**Computed density and volume per atom for a set of crystals that contain oxygen**

Values of density and volume per atom are given for 11 crystals that contain oxygen. They were obtained from SevenNet-0 calculations run in SevenNet 0.13.0. The mean atomic mass is fixed by the formula and does not depend on the calculations.

```
crystal	structure	mean atomic mass (u)	density (g/cm³)	volume per atom (Å³)
TiSnO4	P312	38.4	2.5	25.735
CaCO3	R-3c	20.0	2.6	12.691
NaAlO2	P4_12_12	20.5	2.6	12.909
Nb2O5	I4/mmm	38.0	3.2	19.688
Hf3SnO8	P3m1	65.2	3.6	30.265
MgZn5Cd2O8	P3m1	44.0	5.4	13.444
InCuO2	R3m	52.6	6.2	14.187
La2TiNiO6	Fm-3m	48.0	6.5	12.200
ZrHfO4	P4/nbm	55.6	8.2	11.283
HfTa3O8	R-3	70.8	10.4	11.272
HfTa3O8	P4/mmm	70.8	11.1	10.632
```

A larger volume per atom mostly goes with a lower density in these crystals. An exception is InCuO2: its volume per atom is larger than that of CaCO3 (14.187 Å³ against 12.691 Å³), yet its density is higher (6.2 g/cm³ against 2.6 g/cm³). Although its volume per atom is larger, InCuO2 is denser than CaCO3. The reason is the mean atomic mass, which is 52.6 u for InCuO2 and 20.0 u for CaCO3. A further exception is Hf3SnO8. Its volume per atom of 30.265 Å³ is larger than the 12.909 Å³ of NaAlO2, yet its density of 3.6 g/cm³ is higher than the 2.6 g/cm³ of NaAlO2. Mean atomic mass: 65.2 u for Hf3SnO8, 20.5 u for NaAlO2. The heavier atoms account for the higher density of Hf3SnO8, despite its larger volume per atom. Hf3SnO8 has the largest volume per atom in the table, 30.265 Å³. The smallest is that of HfTa3O8 (P4/mmm), 10.632 Å³.